### Crystals of four elements: calculated band gap and effective electron mass

This table collects PW91 results for the band gap and effective electron mass of 12 crystals of four elements. I performed the calculations with VASP 6.6.1. All structures were relaxed with PBE prior to the calculations reported here. The mean atomic mass is taken from the formula of each crystal and does not come from the computations.

| crystal | mean atomic mass (u) | band gap (eV) | electron mass (mₑ) |
|---|---|---|---|
| Tl12Br8NF (P4/m) | 142.04 | 1.04 | 0.4 |
| MgPb4Te2Se3 (R3m) | 134.52 | 0.45 | 0.2 |
| Zn4SiGeO8 (I-4) | 35.02 | 2.24 | 0.3 |
| LaY2ScO6 (R3) | 45.77 | 4.31 | 1.0 |
| GePb4Te2Se3 (Cm) | 139.35 | 0.47 | 0.2 |
| Hf2SiSnO8 (Pc) | 52.65 | 2.82 | 0.5 |
| Li2TaAsO6 (R3) | 36.57 | 2.70 | 0.7 |
| Li2NbBiO6 (R-3) | 41.18 | 1.27 | 0.7 |
| BaCaSn2O6 (P4/mmm) | 51.08 | 0.90 | 0.2 |
| NaCa2Ta3O10 (P4/mmm) | 50.37 | 2.24 | 0.4 |
| LuYSc2O6 (P4/mmm) | 44.98 | 2.50 | 0.5 |
| La2YScO6 (R3) | 50.77 | 4.37 | 1.7 |

A larger effective electron mass mostly goes along with a larger band gap in this set. An exception is found for Li2NbBiO6 and Hf2SiSnO8: the effective electron mass of Li2NbBiO6 is larger (0.7 mₑ against 0.5 mₑ), yet its band gap is smaller (1.27 eV against 2.82 eV). La2YScO6 shows the largest band gap in the table, 4.37 eV, while MgPb4Te2Se3 shows the smallest, 0.45 eV. Averaged over the 3 crystals that contain yttrium, the band gap is 3.73 eV. The remaining crystals average 1.57 eV.